A table of crystals that contain germanium with their mean nearest-neighbour distance and formation energy

Calculations with MACE-MPA-0 in MACE 0.3.16 supply the mean nearest-neighbour distance and formation energy of 12 crystals that contain germanium, and these values make up the table below. The column of mean atomic masses is derived from the formulas and not from the calculations.

```
crystal     structure  mean atomic mass (u)  mean nearest-neighbour distance (Å)  formation energy (eV/atom)
SiGe            P-6m2                  50.4                               2.3988                      0.0224
Si5Ge            Imm2                  35.5                               2.3743                      0.0064
Co3NiSi3Ge         Pm                  49.0                               2.2947                     -0.4555
Si5Ge3             Pm                  44.8                               2.3813                      0.0130
SiGe2Sn          P3m1                  73.0                               2.4822                      0.0806
SiGeC            P3m1                  37.6                               2.0175                      0.3082
Si2GeCO8           C2                  22.4                               1.5481                     -2.1187
Ni3IrSi3Ge         Pm                  65.6                               2.3410                     -0.4976
Mg2ZnGeO4      P4/mmm                  31.3                               2.2042                     -1.8689
ZrSi2GeO8        P3m1                  29.0                               1.6706                     -2.6825
Si3Ge5             Cm                  55.9                               2.4097                      0.0874
BaMgGe         P4/nmm                  78.1                               3.0809                     -0.5368
```

Of the crystals in the table, BaMgGe has the largest mean nearest-neighbour distance, at 3.0809 Å, and Si2GeCO8 the smallest, at 1.5481 Å. A larger mean nearest-neighbour distance is generally accompanied by a higher mean atomic mass in this table. Consider, as a counterexample, SiGe and Ni3IrSi3Ge. The mean nearest-neighbour distance is 2.3988 Å for SiGe and 2.3410 Å for Ni3IrSi3Ge, whereas the mean atomic mass is 50.4 u and 65.6 u, so the mean atomic mass of SiGe is lower despite its larger mean nearest-neighbour distance. The crystals Si5Ge and Ni3IrSi3Ge have nearly the same mean nearest-neighbour distance (2.3743 Å and 2.3410 Å) but clearly different mean atomic masses (35.5 u and 65.6 u).